Distance to the site's neighbours and maximum gap near the Fermi level of point defects in crystals that contain sulfur

This table covers 16 point defects in crystals that contain sulfur. For each, it gives the distance to the site's neighbours and maximum gap near the Fermi level, calculated with GFN1-xTB in tblite 0.8.0.

```
crystal     crystal structure                                                                 defect  mean distance to neighbours (Å)  max. gap near the Fermi level (eV)
MoSeS                   P-3m1                                             Sb-doped, cell of 24 atoms                            2.858                                 0.7
ZrSeS                       –                                      Sb-doped, sheet, cell of 36 atoms                            2.848                                 0.4
Mo3SeS5                    Cm                                                                 10% Cl                            2.819                                 0.4
W3Se5S                      –                                      Sb-doped, sheet, cell of 36 atoms                            2.719                                 1.5
WS2                         –                                      Sb-doped, sheet, cell of 36 atoms                            2.711                                 1.6
MoS2                 P6_3/mmc  As-doped, +0.75% biaxial strain in the (0001) plane, cell of 24 atoms                            2.635                                 0.9
Mo2SeS3                  P3m1                                             As-doped, cell of 24 atoms                            2.604                                 0.9
W2SeS3                 Pmn2_1                                             As-doped, cell of 24 atoms                            2.554                                 0.9
W3MoS8                   Pmm2                                             Se-doped, cell of 24 atoms                            2.541                                 1.5
WSeS                       Cm                                                                 25% As                            2.526                                 0.6
W2Se3S                      –                                                        16.7% As, sheet                            2.514                                 1.9
TiS2                    Fd-3m                                                               3.12% Se                            2.506                                 0.2
WMoSe2S2                 P3m1                                             Ta-doped, cell of 24 atoms                            2.486                                 1.0
WMoS4                    Pmma                                             Nb-doped, cell of 24 atoms                            2.430                                 1.3
W2Mo2Se3S5                 Cm                                             Cr-doped, cell of 24 atoms                            2.366                                 0.6
PtSeS                       –                                       P-doped, sheet, cell of 36 atoms                            2.352                                 0.7
```

Maximum gap near the Fermi level and distance to the site's neighbours vary without a clear pattern across the table. The maximum gap near the Fermi level is largest for W2Se3S with 16.7% As, at 1.9 eV, and smallest for TiS2 with 3.12% Se, at 0.2 eV. The 9 crystals that contain tungsten have a mean maximum gap near the Fermi level of 1.2 eV. The others have a mean of 0.6 eV.